Crystals that contain selenium, computed elastic constant C44, maximum zone-centre phonon frequency without LO shift and elastic constant C33

This table holds elastic constant C44, maximum zone-centre phonon frequency without LO shift and elastic constant C33 for 7 crystals that contain selenium, all calculated in MACE 0.3.16 at the MACE-MPA-0 level.

\begin{tabular}{lrrrr}
\hline
crystal & structure & C44 (GPa) & max. phonon at Γ, no LO shift (cm⁻¹) & C33 (GPa) \\
\hline
LiSbSe2 & P3m1 & 6.8 & 202.4 & 32.8 \\
CaCu2PbSe4 & P4/mmm & 10.0 & 200.3 & 69.0 \\
Cd2TeSe & P3m1 & 10.5 & 152.7 & 62.5 \\
Ba3ZnP2Se & P4/mmm & 12.4 & 416.1 & 82.3 \\
Pd3Se2 & R32 & 14.2 & 141.2 & 113.8 \\
ZnPb6Se7 & R-3m & 18.5 & 175.0 & 71.4 \\
ZnSnSe2 & R-3m & 25.1 & 141.6 & 91.4 \\
\hline
\end{tabular}

Of all entries, ZnSnSe2 shows the highest elastic constant C44 (25.1 GPa) and LiSbSe2 the lowest (6.8 GPa). Elastic constant C44 and elastic constant C33 tend to rise together: where elastic constant C44 is higher, elastic constant C33 is usually higher. Cd2TeSe and CaCu2PbSe4 break the pattern. Elastic constant C44: 10.5 GPa for Cd2TeSe, 10.0 GPa for CaCu2PbSe4. Elastic constant C33: 62.5 GPa for Cd2TeSe, 69.0 GPa for CaCu2PbSe4, so the elastic constant C33 of Cd2TeSe is lower. The 3 crystals that contain zinc have a mean elastic constant C44 of 18.7 GPa. The others average 10.4 GPa.